### Table of density, formation energy and mean nearest-neighbour distance for crystals of space group C2/m that contain chlorine

We calculated the density, formation energy and mean nearest-neighbour distance of 16 crystals of space group C2/m that contain chlorine with PBEsol in VASP 6.6.1. The results are collected in the table below. The mean atomic mass follows from the chemical formula alone, so it is not a calculated result.

```
crystal       density (g/cm³)  mean atomic mass (u)  formation energy (eV/atom)  mean nearest-neighbour distance (Å)
Rb12IBr10Cl              4.03                    83                     -1.8175                                3.489
Rb6Br5Cl                 3.96                    79                     -1.8463                                3.476
RbAuCl3                  4.54                    78                     -1.0588                                2.509
BaBi2Cl8                 5.02                    76                     -1.4307                                2.851
Cs3Mg3Br7Cl2             3.96                    73                     -1.8465                                2.813
Ba4Cu2P3Cl3              4.25                    73                     -1.2219                                2.650
Ba4Co2P3Cl3              4.28                    72                     -1.1496                                2.649
Ba4Mg2P3Cl3              3.54                    66                     -1.3623                                2.763
Rb4NCl                   2.37                    65                     -0.3211                                2.887
Zn3Bi2S2Cl8              4.54                    64                     -0.8936                                2.541
Cs3P2BrCl8               3.32                    59                     -1.2999                                2.609
Zn3Sb2S2Cl8              3.76                    52                     -0.8291                                2.460
Sr4Mg2P3Cl3              2.97                    50                     -1.3385                                2.663
Rb2K3Cl5                 2.81                    47                     -1.9312                                3.246
Zn3As2S2Cl8              2.85                    46                     -0.7179                                2.335
Li2Cu2AgCl5              3.43                    43                     -0.9551                                2.323
```

- Rb4NCl has the highest formation energy, -0.3211 eV/atom. Rb2K3Cl5 has the lowest, -1.9312 eV/atom.
- The table shows a tendency for the formation energy to decrease as the mean nearest-neighbour distance increases. Some crystals do not fit this tendency.
- The tendency does not hold for Rb4NCl and Cs3P2BrCl8. For Rb4NCl, the mean nearest-neighbour distance is 2.887 Å and the formation energy is -0.3211 eV/atom. For Cs3P2BrCl8, they are 2.609 Å and -1.2999 eV/atom. So Rb4NCl has the larger mean nearest-neighbour distance but the higher formation energy.
- For the 4 crystals that contain bromine, the mean formation energy is -1.7026 eV/atom, compared with -1.1008 eV/atom for the others.